Crystals that contain aluminium compared by band gap and mean nearest-neighbour distance

The table lists the band gap and mean nearest-neighbour distance of 14 crystals that contain aluminium, calculated with PBE+D3(BJ) in GPAW. The mean atomic mass follows directly from the formula.

```
crystal         structure  band gap (eV)  mean atomic mass (u)  mean nearest-neighbour distance (Å)
Li2AlGaI8           I-42m           0.00                 93.82                                 2.68
Al2Ga           CdI2 type           0.00                 41.23                                 2.83
AlB7P2N6               Pm           0.00                 15.54                                 1.59
AlInSbP              P3m1           0.15                 73.63                                 2.49
AlAuSe2            Pmn2_1           0.36                 95.47                                 2.45
AlCuI3Br               Cm           0.60                 91.86                                 2.65
AlInAsP              Pmm2           0.81                 61.92                                 2.48
Al6Ga2Te3Se5           Pm           0.88                 67.44                                 2.51
Al2Ga3As4P             Cm           1.23                 59.38                                 2.42
Al2InAs2P            Imm2           1.53                 58.27                                 2.42
AlCuCl4             P-42c           2.61                 38.72                                 2.19
AlN           zinc blende           3.30                 20.49                                 1.90
Li3Al2GaO6           C2/m           5.01                 20.04                                 1.97
AlClO                Pmmn           5.77                 26.14                                 2.02
```

- In most pairs of crystals, the one with the larger mean nearest-neighbour distance also has the higher mean atomic mass.
- Compare Al2Ga and AlAuSe2: the mean nearest-neighbour distance is 2.83 Å against 2.45 Å, so larger for Al2Ga, but the mean atomic mass of Al2Ga, 41.23 u, is lower than the 95.47 u of AlAuSe2.
- AlAuSe2 and AlInAsP almost match in mean nearest-neighbour distance (2.45 Å against 2.48 Å). Their mean atomic masses, 95.47 u and 61.92 u, do not.